Here we have 12 crystals that contain germanium, and for each one the table lists the band gap and maximum zone-centre phonon frequency without LO shift, which we calculated with r2SCAN in the unnamed code.

| crystal | structure | band gap (eV) | max. phonon at Γ, no LO shift (cm⁻¹) |
|---|---|---|---|
| Li2GeO3 | Cmc2_1 | 4.5 | 810 |
| Ti3GeO8 | P312 | 4.0 | 1034 |
| SiGe3O8 | Pmmm | 3.2 | 896 |
| Ge2SiN4 | R3m | 2.5 | 908 |
| Ti2ZnGeO6 | R3 | 1.6 | 660 |
| MgGeAsN | P3m1 | 1.3 | 703 |
| Sr2CaGa3Ge3H3 | R3 | 0.8 | 1221 |
| SiGe5 | Imm2 | 0.7 | 395 |
| GeSn | Pmma | 0.0 | 239 |
| Si3Ge9Sn4 | P3m1 | 0.0 | 385 |
| TiTaSi2Ge2 | F222 | 0.0 | 365 |
| TaGeC2 | R3m | 0.0 | 635 |

If you sort by band gap, you'll see that the maximum zone-centre phonon frequency without LO shift mostly goes up along with it, so a larger band gap tends to come with a higher maximum zone-centre phonon frequency without LO shift. Against the trend, Li2GeO3 has a larger band gap than Sr2CaGa3Ge3H3, 4.5 eV against 0.8 eV, and a maximum zone-centre phonon frequency without LO shift that is lower, 810 cm⁻¹ against 1221 cm⁻¹. The 4 crystals that contain oxygen have a mean band gap of 3.3 eV, and the rest have one of 0.7 eV.